## Calculated minimum direct gaps of crystals that contain selenium

Here we compare 8 crystals that contain selenium in terms of their minimum direct gaps. The values were computed with HSEsol, using the unnamed plane-wave code. All structures were first relaxed with r2SCAN and then used as they were. The mean atomic mass column needs no calculation, since it is fixed by the formula of each crystal.

```
crystal     structure  minimum direct gap (eV)  mean atomic mass (u)
Pb3Se2S          Immm                      0.7                135.27
Hf4TeSe2S5         Cm                      0.6                 96.65
Sn4TeSe2S5         Cm                      0.7                 76.72
Zn2SeS          I-42d                      2.7                 60.45
InAgSe2         I-42d                      0.8                 95.16
Mg2SeS          I-42d                      3.8                 39.91
Ca2MgSe3           Cc                      3.8                 56.90
Cd2SeS          I-42d                      1.6                 83.96
```

The minimum direct gap and the mean atomic mass broadly run against each other: where the minimum direct gap is larger, the mean atomic mass is usually lower. One exception is InAgSe2: its minimum direct gap of 0.8 eV is larger than that of Sn4TeSe2S5 (0.7 eV), but its mean atomic mass, 95.16 u, is higher than the 76.72 u of Sn4TeSe2S5.